# Films that contain silicon: minimum direct gap, ionisation energy and electron affinity

This table gives the minimum direct gap, ionisation energy and electron affinity of 9 films that contain silicon. The values come from HSE06@PBE calculations run in GPAW. A prior relaxation with r2SCAN provided the structures for these calculations.

```json
[
  {"crystal": "Si2N2O(010)", "crystal structure": "Cmc2_1", "film": "11.1 Å", "minimum direct gap (eV)": 4.759, "ionisation energy (eV)": 7.477, "electron affinity (eV)": 2.84},
  {"crystal": "SiGeO4(010)", "crystal structure": "Pc", "film": "14.2 Å", "minimum direct gap (eV)": 4.967, "ionisation energy (eV)": 9.370, "electron affinity (eV)": 4.42},
  {"crystal": "Si3As3N(0001)", "crystal structure": "P6_3/m", "film": "9.6 Å", "minimum direct gap (eV)": 1.922, "ionisation energy (eV)": 5.583, "electron affinity (eV)": 3.89},
  {"crystal": "Li2SiO3(110)", "crystal structure": "Cmc2_1", "film": "9.2 Å", "minimum direct gap (eV)": 6.378, "ionisation energy (eV)": 8.155, "electron affinity (eV)": 2.00},
  {"crystal": "MgSiO3(0001)", "crystal structure": "R-3", "film": "13.7 Å", "minimum direct gap (eV)": 5.539, "ionisation energy (eV)": 6.287, "electron affinity (eV)": 0.88},
  {"crystal": "Si4GeSn(11-20)", "crystal structure": "P3m1", "film": "6.1 Å, H-capped", "minimum direct gap (eV)": 2.081, "ionisation energy (eV)": 5.159, "electron affinity (eV)": 3.08},
  {"crystal": "NaLiSiH6(110)", "crystal structure": "F-43m", "film": "7.5 Å", "minimum direct gap (eV)": 2.725, "ionisation energy (eV)": 5.288, "electron affinity (eV)": 2.56},
  {"crystal": "BeSiAs2(110)", "crystal structure": "I-42d", "film": "3.8 Å", "minimum direct gap (eV)": 2.163, "ionisation energy (eV)": 6.004, "electron affinity (eV)": 4.02},
  {"crystal": "SiO2(100)", "crystal structure": "rutile", "film": "10.5 Å", "minimum direct gap (eV)": 6.743, "ionisation energy (eV)": 9.957, "electron affinity (eV)": 3.21}
]
```

A larger minimum direct gap tends to go with a higher ionisation energy. The rule does not hold for every pair. Li2SiO3(110) and SiGeO4(010) form an exception. The minimum direct gap of Li2SiO3(110) is 6.378 eV, against 4.967 eV for SiGeO4(010). The ionisation energy of Li2SiO3(110) is 8.155 eV, which is lower than the 9.370 eV of SiGeO4(010). The ionisation energy ranges from 5.159 eV for Si4GeSn(11-20) to 9.957 eV for SiO2(100).